For 7 crystals of space group Fm-3m, the density and mean nearest-neighbour distance given here were obtained from calculations with PBEsol, performed in VASP 6.6.1. The column for mean atomic mass is derived from the composition of each crystal rather than from the calculations.

| crystal | density (g/cm³) | mean atomic mass (u) | mean nearest-neighbour distance (Å) |
|---|---|---|---|
| Ba3WSe6 | 5.6 | 107 | 2.7933 |
| Rb2InAgCl6 | 3.7 | 61 | 2.7564 |
| Ag6Br3N | 7.0 | 90 | 2.4287 |
| LuNbPb2O6 | 9.3 | 78 | 2.1788 |
| Ba2NbFeO6 | 6.6 | 52 | 2.1685 |
| K2WSnO6 | 6.2 | 48 | 2.1172 |
| CuW2O6 | 7.8 | 59 | 2.0046 |

The mean nearest-neighbour distance ranges from 2.0046 Å for CuW2O6 to 2.7933 Å for Ba3WSe6. The mean atomic mass and the mean nearest-neighbour distance vary largely in the same direction: a higher mean atomic mass usually coincides with a larger mean nearest-neighbour distance. One deviation concerns Ag6Br3N and Rb2InAgCl6. The mean atomic mass is higher for Ag6Br3N, at 90 u against 61 u, but the mean nearest-neighbour distance of Ag6Br3N, 2.4287 Å, is smaller than that of Rb2InAgCl6, 2.7564 Å.

Calculations of this kind do not establish whether all of these crystals can be synthesized, and some of them exist only as theoretical structures.